### Data brief: volume per atom, density, shear modulus and bulk modulus of crystals of space group Cm that contain tin

The table lists volume per atom, density, shear modulus and bulk modulus for 9 crystals of space group Cm that contain tin. All values were calculated with SevenNet-l3i5 in SevenNet.

| crystal | volume per atom (Å³) | density (g/cm³) | shear modulus (GPa) | bulk modulus (GPa) |
|---|---|---|---|---|
| ZnCdSn2O6 | 14.0 | 6.07 | 29 | 56.22 |
| ZrHf2SnO8 | 14.4 | 6.69 | 43 | 171.93 |
| HfSnPb4Sb2O13 | 14.8 | 8.43 | 66 | 127.21 |
| Si4Ge5Sn | 23.2 | 4.26 | 33 | 69.58 |
| W3GeSn2O15 | 12.7 | 6.85 | 49 | 143.41 |
| Si3Ge3Sn2 | 25.0 | 4.48 | 27 | 62.86 |
| Cu2SnS3 | 20.6 | 4.58 | 17 | 65.47 |
| SnSiO3 | 13.7 | 4.71 | 32 | 41.77 |
| Mg2Ti3SnO10 | 12.2 | 4.02 | 62 | 150.27 |

HfSnPb4Sb2O13 has the highest shear modulus in the table: 66 GPa. Cu2SnS3 has the lowest: 17 GPa. Sorting by shear modulus roughly sorts by bulk modulus too. The crystals with a higher shear modulus mostly show a higher bulk modulus. Compare HfSnPb4Sb2O13 with ZrHf2SnO8. The shear modulus of HfSnPb4Sb2O13 is higher, at 66 GPa against 43 GPa. The bulk modulus of HfSnPb4Sb2O13 is lower, at 127.21 GPa against 171.93 GPa. This breaks the trend.